MACE was used to calculate elastic constant C44 and elastic constant C11 at the MACE-MPA-0 level for 15 crystals of space group P3m1, and the table reports the values obtained. The mean atomic mass follows from the chemical formula and is therefore not an output of the calculations.

```
crystal      C44 (GPa)  C11 (GPa)  mean atomic mass (u)
AlB3P2N2         85.15     283.37                 18.67
LaSc3O6          79.20     202.94                 36.98
Al6GaBAs8        26.50     123.67                 52.61
CoNiIrSi6        46.98     229.09                 53.15
Al6Sb2As3P       43.57     110.34                 55.10
Mg2Cd2SeS3       14.47      72.20                 56.07
NbCrWN3          98.87     569.99                 61.79
TaNb3N4          40.50     272.32                 64.46
Ti2TaWN4         76.62     584.42                 64.57
Ta3Nb3V2N8       65.72     554.11                 64.72
Li3Ag3SbAs        5.47      76.67                 67.64
EuAl2GaAs        12.73      75.54                 70.11
FeNi2Ir3Si3      29.33     281.32                 92.68
BaCd2SbP         21.41      73.71                102.98
Pt3Ir5Si4       101.55     348.95                138.22
```

The data show a tendency for a higher elastic constant C11 to go with a higher elastic constant C44. Compare Ti2TaWN4 (elastic constant C11 584.42 GPa, elastic constant C44 76.62 GPa) with Pt3Ir5Si4 (elastic constant C11 348.95 GPa, elastic constant C44 101.55 GPa). Here the crystal with the higher elastic constant C11 has the lower elastic constant C44. Of all entries, Pt3Ir5Si4 has the highest elastic constant C44, 101.55 GPa, and Li3Ag3SbAs the lowest, 5.47 GPa. For the subset of 4 crystals that contain arsenic, the average elastic constant C44 is 22.07 GPa. The complementary subset averages 59.98 GPa. AlB3P2N2 and FeNi2Ir3Si3 have nearly the same elastic constant C11 (283.37 GPa and 281.32 GPa) but clearly different elastic constants C44 (85.15 GPa and 29.33 GPa).

It cannot be concluded from these calculations that all of these crystals can be made. Some exist only on paper.